**Crystals that contain titanium: density of states near the Fermi level and density of states at the Fermi level**

Below are the density of states near the Fermi level and density of states at the Fermi level of 6 crystals that contain titanium. They were calculated, not measured. The method was PBE, and the program was GPAW. The crystal structures had been relaxed with PBEsol before these calculations.

```
crystal,DOS within 0.2 eV of the Fermi level (states/eV per atom),DOS at the Fermi level (states/eV per atom)
TiC (P6_3mc),0.124,0.135
TiTaC2 (R-3m),0.294,0.297
Ti3NiSi4 (Pm),0.482,0.481
TiN (P6_3/mmc),0.556,0.580
Ti3Co3SiGe2 (P-6),0.763,0.817
TiCo2 (cubic Laves),1.355,1.438
```

TiCo2 has the highest density of states at the Fermi level of the table, 1.438 states/eV per atom. TiC has the lowest, 0.135 states/eV per atom. Sorted by density of states near the Fermi level, the crystals stand in the same order as sorted by density of states at the Fermi level. There is no exception.